**Volume per atom, transverse speed of sound and elastic constant C33 across crystals that contain selenium**

7 crystals that contain selenium listed. Their volume per atom, transverse speed of sound and elastic constant C33 were calculated with PET-OMat-S, run in UPET.

```
crystal	structure	volume per atom (Å³)	transverse speed of sound (km/s)	C33 (GPa)
MgZn2Se2S	P-3m1	19.006	2.6	120.4
Mg3Zn2CdSe6	P3m1	26.317	2.1	83.6
ZnHgSe2	P3m1	27.088	1.7	90.4
MgCd5Se4S2	P3m1	28.130	1.8	77.5
LuTlSe2	R-3m	28.461	1.7	72.9
Sn2TeSe	R-3m	30.201	1.7	51.0
ZnCd4Te4Se	R3m	33.647	1.6	65.4
```

For volume per atom, ZnCd4Te4Se is at the top with 33.647 Å³ and MgZn2Se2S at the bottom with 19.006 Å³. Elastic constant C33 and volume per atom tend to move in opposite directions here. There are exceptions.

ZnHgSe2 and Mg3Zn2CdSe6 go against this. Elastic constant C33: 90.4 GPa for ZnHgSe2, 83.6 GPa for Mg3Zn2CdSe6. Volume per atom: 27.088 Å³ for ZnHgSe2, 26.317 Å³ for Mg3Zn2CdSe6. So ZnHgSe2 has the higher elastic constant C33 but the larger volume per atom. 3 crystals contain magnesium. Their mean volume per atom is 24.484 Å³. The others average 29.849 Å³.